The table below lists the band gap and mean nearest-neighbour distance of 8 sheets that contain antimony, calculated with PBEsol in VASP.

| crystal | band gap (eV) | mean nearest-neighbour distance (Å) |
|---|---|---|
| HgSbSe2S | 0.76 | 2.468 |
| GeSnBi2Sb2Te8 | 0.18 | 2.963 |
| InSb3Te6 | 0.24 | 2.972 |
| Sb2As2SeS5 | 0.30 | 2.511 |
| Ge3Sb6Te9Se2S | 0.18 | 2.900 |
| B2SbN | 0.16 | 1.651 |
| VMn2SbTe5 | 0.00 | 2.812 |
| GeSn2Bi3Sb3Se12 | 0.00 | 2.792 |

Among the crystals considered, InSb3Te6 has the largest mean nearest-neighbour distance (2.972 Å) and B2SbN the smallest (1.651 Å). The mean nearest-neighbour distance and the band gap appear to be unrelated in this table. A similar mean nearest-neighbour distance does not imply a similar band gap, as HgSbSe2S (2.468 Å, 0.76 eV) and Sb2As2SeS5 (2.511 Å, 0.30 eV) show.